In this example, 7 crystals that contain platinum are compared. Their minimum direct gaps were calculated with WC, using GPAW. The structures were not relaxed in these calculations. They had already been relaxed with r2SCAN. The mean atomic mass is not calculated in the same way as the other columns. It is obtained from the formula alone.

```
crystal        structure  minimum direct gap (eV)  mean atomic mass (u)
AlCuPt2F12           P-1                      0.7                 44.29
AlAgPt2F12           P-1                      1.5                 47.06
AlAuPt2F12           P-1                      1.0                 52.63
BaSrPt2O6          P-6m2                      1.9                 71.11
TaAlPt      half-Heusler                      0.6                134.34
TaInPt      half-Heusler                      1.0                163.62
TaTlPt      half-Heusler                      1.0                193.47
```

The mean atomic mass does not follow the minimum direct gap in any clear way for the crystals listed here. The smallest minimum direct gap in this set, 0.6 eV, belongs to TaAlPt, and the largest minimum direct gap, 1.9 eV, belongs to BaSrPt2O6. The series AlCuPt2F12 0.7 eV, AlAgPt2F12 1.5 eV, AlAuPt2F12 1.0 eV shows that moving one element down its group of the periodic table does not always shift the minimum direct gap the same way. A mean minimum direct gap of 0.9 eV is found for the 3 crystals that contain tantalum, and one of 1.3 eV for all the others.